# Crystals of three elements: maximum zone-centre phonon frequency without LO shift and density

Here are 9 crystals of three elements with their maximum zone-centre phonon frequency without LO shift and density. These values come from PBE calculations run in the unnamed code.

```
crystal,"max. phonon at Γ, no LO shift (cm⁻¹)",density (g/cm³)
Si3GeC2 (I-4m2),711,3.74
Y2Si2O7 (C2/m),1040,3.92
Ti2AlC (P6_3/mmc),641,4.00
GaInP2 (P-4m2),326,4.35
AlGaO3 (cubic perovskite),799,4.84
Ni2RuSi6 (Immm),377,5.12
ZnHgS2 (P4/mmm),279,7.10
In4CuAg (I422),159,7.97
W2MoSi6 (C2/m),432,8.55
```

On the whole, maximum zone-centre phonon frequency without LO shift and density move in opposite directions here. Where the maximum zone-centre phonon frequency without LO shift is higher, the density is usually lower. Compare AlGaO3 with Ti2AlC. Although AlGaO3 has the higher maximum zone-centre phonon frequency without LO shift, 799 cm⁻¹ against 641 cm⁻¹, its density of 4.84 g/cm³ is higher than that of Ti2AlC, 4.00 g/cm³. Of all the entries, Si3GeC2 has the lowest density (3.74 g/cm³), while W2MoSi6 has the highest (8.55 g/cm³).